# Work function and density of states near the Fermi level in a set of films with (001) faces

The following table contains calculated values: the work function and density of states near the Fermi level of 9 films with (001) faces, obtained with PBE in VASP.

| crystal | crystal structure | film | work function (eV) | DOS within 0.2 eV of the Fermi level (states/eV per atom) |
|---|---|---|---|---|
| Pt(001) | fcc | 21.8 Å | 5.650 | 1.93 |
| HfNi4As2(001) | P4_2/mnm | 5.6 Å | 4.523 | 0.93 |
| TiAl4(001) | Immm | 14.0 Å | 4.641 | 0.84 |
| TaSi2(001) | – | 9 Å, Ta at the surface | 4.337 | 0.80 |
| BaNi2As2(001) | C2/m | 4.0 Å | 4.303 | 0.59 |
| LaNiBN(001) | P4/nmm | 14.9 Å | 2.231 | 0.55 |
| Ni2SiGe(001) | – | 12 Å, Ge at the surface | 4.434 | 0.45 |
| ZrSi2(001) | Cmcm | 7.4 Å | 4.289 | 0.40 |
| TiN(001) | rock salt | 6.4 Å | 2.900 | 0.40 |

The largest work function is found for Pt(001) and the smallest for LaNiBN(001). In general, a larger work function goes together with a higher density of states near the Fermi level. An exception is Ni2SiGe(001). Its work function of 4.434 eV exceeds the 4.303 eV of BaNi2As2(001), but its density of states near the Fermi level, 0.45 states/eV per atom, is lower than that of BaNi2As2(001), 0.59 states/eV per atom.